**Young's modulus and elastic constant C11 of crystals of two elements**

The table we put together listed the Young's modulus and elastic constant C11 of 8 crystals of two elements, all calculated with PBE in the unnamed code.

```
crystal	Young's modulus (GPa)	C11 (GPa)
InAs (rock salt)	66.6	128.6
YBi (rock salt)	77.3	129.0
KF (rock salt)	42.0	58.8
SrSi2 (P4_332)	78.9	82.4
In2S3 (R-3c)	61.7	112.6
Hf3N4 (Fd-3m)	248.6	312.6
NbZn3 (Cu3Au type)	182.3	193.9
BaO (rock salt)	90.4	115.5
```

We saw Young's modulus follow elastic constant C11 in the main, so that a higher elastic constant C11 usually went with a higher Young's modulus. One exception was InAs against SrSi2. InAs had the higher elastic constant C11 (128.6 GPa against 82.4 GPa), yet its Young's modulus was lower, 66.6 GPa against 78.9 GPa.